## Minimum direct gaps for crystals that contain sulfur

We calculated the minimum direct gaps of 10 crystals that contain sulfur. The method was WC, and the program was FLEUR. The results are in the table. The geometries came from an earlier relaxation with PBE. The mean atomic mass came from the formula alone, not from the calculations.

```
crystal     structure  mean atomic mass (u)  minimum direct gap (eV)
TiPbSO2        P4/mmm                    64                    0.260
Cd6TeSe2S3       P31m                    88                    0.369
NaBiS2           Fdd2                    74                    1.277
Rb2PtS2          Immm                    86                    1.728
CsCu3S2         P-3m1                    65                    1.807
K8SeS3          Pm-3m                    41                    2.203
TaCu3S4         P-43m                    62                    2.314
InPS4             I-4                    46                    2.364
MgAl2S4        spinel                    30                    2.462
Mg3Se2S          Imm2                    44                    2.511
```

A higher mean atomic mass generally went with a smaller minimum direct gap. This was a tendency, not a strict rule. Compare Rb2PtS2 with TiPbSO2. The mean atomic mass of Rb2PtS2 was 86 u, that of TiPbSO2 was 64 u. The minimum direct gap came to 1.728 eV and 0.260 eV. So the minimum direct gap of Rb2PtS2 was larger, against the tendency.